Films that contain magnesium compared by band gap, ionisation energy and electron affinity

Using r2SCAN+D3(BJ) in the unnamed code, we computed the band gap, ionisation energy and electron affinity of 9 films that contain magnesium. The table summarizes what came out.

```
crystal         crystal structure    film  band gap (eV)  ionisation energy (eV)  electron affinity (eV)
MgTiO3(11-20)                 R3c   7.6 Å           3.47                     7.3                   3.807
MgZn2Te3(100)                Imm2  10.9 Å           2.39                     5.6                   3.209
MgHgTe2(110)                I-42d   6.8 Å           1.88                     5.5                   3.615
MgZnHgTe3(100)               Imm2  11.2 Å           1.57                     5.4                   3.845
MgZnO2(010)                  C2/m   7.5 Å           1.37                     4.9                   3.543
Mg2SnS3(10-10)              P-3m1  13.1 Å           1.26                     4.2                   2.937
MgGeN2(11-20)                P3m1   4.9 Å           1.22                     5.4                   4.179
MgZn2N2(11-20)              P-3m1   6.6 Å           1.02                     4.6                   3.568
MgMoN2(11-20)            P6_3/mmc   7.2 Å           0.23                     3.7                   3.432
```

Sorting by band gap and by ionisation energy gives broadly similar orders, since crystals with a larger band gap tend to have a higher ionisation energy. When MgZnO2(010) and MgGeN2(11-20) are compared, the tendency is reversed: MgZnO2(010) has the larger band gap, 1.37 eV against 1.22 eV, yet its ionisation energy is lower, 4.9 eV against 5.4 eV.

The ionisation energy spans a range from 3.7 eV for MgMoN2(11-20) up to 7.3 eV for MgTiO3(11-20). The 3 crystals that contain nitrogen have a mean ionisation energy of 4.6 eV. The others average 5.5 eV.